Computed band gaps across crystals that contain caesium

This table collects 11 crystals that contain caesium. Their band gaps were calculated with CP2K at the LDA level. Before these calculations, the crystal structures had been relaxed with r2SCAN. No calculation was needed for the mean atomic mass, because it is set by the formula of each crystal.

```
crystal,mean atomic mass (u),band gap (eV)
CsNiCl3 (P6_3/mmc),59.6,0.8
Cs3AlF6 (Fm-3m),54.0,6.2
CsClO3 (Pnma),43.3,5.6
Cs4GeSnI12 (R-3m),124.8,0.0
CsRbAl2As2O7 (Imm2),41.1,3.6
CsAsTe2 (P4/mbm),115.8,0.0
Cs2Al2As2O7 (Imm2),44.7,3.7
CsCdF3 (cubic perovskite),60.5,2.9
CsCSN (Pnma),47.7,4.1
Cs4GeSnI11Cl (Cm),119.7,0.0
CsAgCl2 (Cmcm),77.9,1.9
```

The 3 crystals that contain aluminium have a mean band gap of 4.5 eV. The others average 1.9 eV. As a rule of thumb for this set, the higher the mean atomic mass, the smaller the band gap, with some exceptions. One exception is Cs3AlF6. Its mean atomic mass is higher than that of CsRbAl2As2O7 (54.0 u against 41.1 u), yet its band gap is larger (6.2 eV against 3.6 eV).